### Table of c-axis product of resistivity and mean free path, basal-plane Drude plasma energy, elastic constant C44 and longitudinal speed of sound for crystals of space group P-3m1

The table lists c-axis product of resistivity and mean free path, basal-plane Drude plasma energy, elastic constant C44 and longitudinal speed of sound for 6 crystals of space group P-3m1. All values were calculated at the PBEsol level with VASP 6.6.1.

| crystal | c-axis product of resistivity and mean free path (×10⁻¹⁶ Ω m²) | basal-plane Drude plasma energy (eV) | C44 (GPa) | longitudinal speed of sound (km/s) |
|---|---|---|---|---|
| Ti3MoSi2 | 10.5 | 3.1 | 49.9 | 6.59 |
| Zr3C2 | 35.3 | 3.8 | 31.3 | 6.04 |
| HfNbC2 | 17.2 | 4.9 | 115.5 | 6.83 |
| In3Pd2 | 19.0 | 6.1 | 43.7 | 4.24 |
| CuAuGe2 | 11.8 | 8.2 | 37.1 | 3.85 |
| InCu2Ag | 9.7 | 8.3 | 42.9 | 3.90 |

HfNbC2 has the highest elastic constant C44 here (115.5 GPa). Zr3C2 has the lowest (31.3 GPa). Where the elastic constant C44 is higher, the longitudinal speed of sound is usually higher too. The tendency does not hold for InCu2Ag compared with Zr3C2. InCu2Ag has the higher elastic constant C44, 42.9 GPa against 31.3 GPa. Its longitudinal speed of sound of 3.90 km/s is still lower than the 6.04 km/s of Zr3C2.